**Table of formation energy, band gap on the k-point mesh, volume per atom and net spin moment per atom: crystals that contain caesium**

For this sheet I ran PBE+U calculations in VASP on 9 crystals that contain caesium. The table gives the resulting formation energy, band gap on the k-point mesh, volume per atom and net spin moment per atom. Gaps under 0.1 eV are given as zero.

| crystal | structure | formation energy (eV/atom) | gap on the k-point mesh (eV) | volume per atom (Å³) | net moment per atom (μB) |
|---|---|---|---|---|---|
| Cs5RbFe2O5 | Cm | -1.428 | 1.7 | 27.05 | 0.000 |
| Cs3FeNi2F9 | P6_3/mmc | -2.672 | 3.9 | 16.29 | 0.000 |
| CsK2CrO3 | Cmcm | -1.707 | 1.5 | 20.51 | 0.000 |
| Cs6Mn2O7 | P2_1/c | -1.714 | 1.4 | 24.77 | 0.000 |
| Cs2V2CrO8 | Pba2 | -2.302 | 1.2 | 19.58 | 0.154 |
| Cs2KCrO3 | P2_13 | -1.703 | 1.3 | 26.47 | 0.429 |
| Cs3FeF5 | P4/mbm | -2.787 | 3.8 | 24.42 | 0.444 |
| Cs2RbFeF6 | Fm-3m | -2.954 | 4.1 | 20.66 | 0.500 |
| CsRbMn2F8 | P4/nmm | -2.952 | 0.5 | 16.65 | 0.667 |

In most cases, the crystal with the higher formation energy has the smaller net spin moment per atom. Not every pair follows this. For Cs2KCrO3 the formation energy is -1.703 eV/atom and for Cs3FeNi2F9 it is -2.672 eV/atom, so Cs2KCrO3 has the higher formation energy, yet the net spin moment per atom of Cs2KCrO3, 0.429 μB, is larger than that of Cs3FeNi2F9, 0.000 μB.

Some of these crystals exist only on paper, and calculations like mine do not show which of them can be made.